Films with (010) faces that contain germanium and their ionisation energy and band gap

The following table contains calculated ionisation energy and band gap for 8 films with (010) faces that contain germanium. All calculations used PBE and were run in VASP.

| crystal | crystal structure | film | ionisation energy (eV) | band gap (eV) |
|---|---|---|---|---|
| Si3Ge(010) | Cc | 6.7 Å, H-capped | 4.35 | 0.643 |
| Si2Ge(010) | Imma | 17.5 Å, H-capped | 4.41 | 0.724 |
| Ge2TeS(010) | Cm | 8.1 Å | 4.93 | 0.945 |
| Si2GeC(010) | Cm | 6.9 Å | 4.95 | 0.327 |
| SiGe(010) | Cm | 4.0 Å, H-capped | 5.05 | 2.028 |
| SiGeN2O(010) | Cm | 6.0 Å | 6.61 | 1.722 |
| GeSnO4(010) | P2_12_12 | 5.1 Å | 7.40 | 0.848 |
| SiGeO4(010) | Pc | 14.3 Å | 8.01 | 2.815 |

Across the table, the band gap is largest for SiGeO4(010) (2.815 eV) and smallest for Si2GeC(010) (0.327 eV). Crystals with a larger band gap generally also have a higher ionisation energy, although the trend is not without exceptions. Si2Ge(010) and Si2GeC(010) provide a counterexample. The band gap of Si2Ge(010) is larger (0.724 eV against 0.327 eV), but the ionisation energy of Si2Ge(010) is lower (4.41 eV against 4.95 eV). Of the crystals listed, 3 contain oxygen. Their band gap averages 1.795 eV, whereas the remaining crystals average 0.933 eV.